For 7 crystals of two elements, I computed the Fermi velocity and density of states near the Fermi level with ABINIT at the PBEsol level, and the results are collected in the following table. The mean atomic mass is fixed by the formula of each crystal and is therefore not a calculated result.

| crystal | structure | mean Fermi velocity (×10⁵ m/s) | mean atomic mass (u) | DOS within 0.2 eV of the Fermi level (states/eV per atom) |
|---|---|---|---|---|
| NbAs | WC type | 3.4 | 83.91 | 0.20 |
| TaB2 | P6/mmm | 8.9 | 67.52 | 0.32 |
| CuPt | WC type | 7.4 | 129.31 | 0.43 |
| AlW2 | Fmmm | 5.6 | 131.55 | 0.54 |
| TlBi | CsCl type | 11.5 | 206.68 | 0.55 |
| InBi | CsCl type | 11.1 | 161.90 | 0.58 |
| Fe2Ni | antifluorite | 2.7 | 56.79 | 1.09 |

The Fermi velocity is highest for TlBi and lowest for Fe2Ni, with values of 11.5 ×10⁵ m/s and 2.7 ×10⁵ m/s. A higher Fermi velocity usually goes together with a higher mean atomic mass in this table. TaB2 does not fit this tendency: its Fermi velocity is higher than that of AlW2 (8.9 ×10⁵ m/s against 5.6 ×10⁵ m/s), yet its mean atomic mass is lower (67.52 u against 131.55 u).